For 14 crystals that contain sulfur, the band gaps given below were computed with the unnamed plane-wave code at the HSEsol level. Structural relaxation preceded the present calculations and was carried out with r2SCAN. The mean atomic mass is not a computed quantity but follows directly from the chemical formula.

| crystal | mean atomic mass (u) | band gap (eV) |
|---|---|---|
| ZnS (zinc blende) | 49 | 3.232 |
| ZnS (R3m) | 49 | 3.264 |
| ZnS (wurtzite) | 49 | 3.296 |
| ZnS (P6_3mc) | 49 | 3.261 |
| MgCu2SnS4 (I-4) | 50 | 1.436 |
| TaCu3S4 (P-43m) | 62 | 2.891 |
| GeSb2S4 (I-4m2) | 63 | 0.000 |
| CsInMoS4 (F-43m) | 67 | 1.430 |
| TaCu3Se2S2 (Cmm2) | 74 | 2.566 |
| Cd2SeS (I-42d) | 84 | 1.607 |
| TaInS2 (P-6m2) | 90 | 0.000 |
| Yb4SeS3 (Pm-3m) | 108 | 0.648 |
| Yb4Se3S (Pm-3m) | 120 | 0.788 |
| Hg2SeS (I-42d) | 128 | 0.000 |

Separating the 4 crystals that contain zinc from the rest gives mean band gap values of 3.263 eV and 1.137 eV, respectively. The data indicate an inverse tendency: where the band gap is larger, the mean atomic mass is mostly lower. This tendency is not without exceptions. Although Cd2SeS has the larger band gap (1.607 eV against 0.000 eV for GeSb2S4), its mean atomic mass of 84 u is higher than that of GeSb2S4, 63 u. A comparable exception arises for TaCu3Se2S2 and MgCu2SnS4. The larger band gap belongs to TaCu3Se2S2 (2.566 eV, compared with 1.436 eV for MgCu2SnS4), but the mean atomic mass of TaCu3Se2S2, 74 u, is higher than that of MgCu2SnS4, 50 u.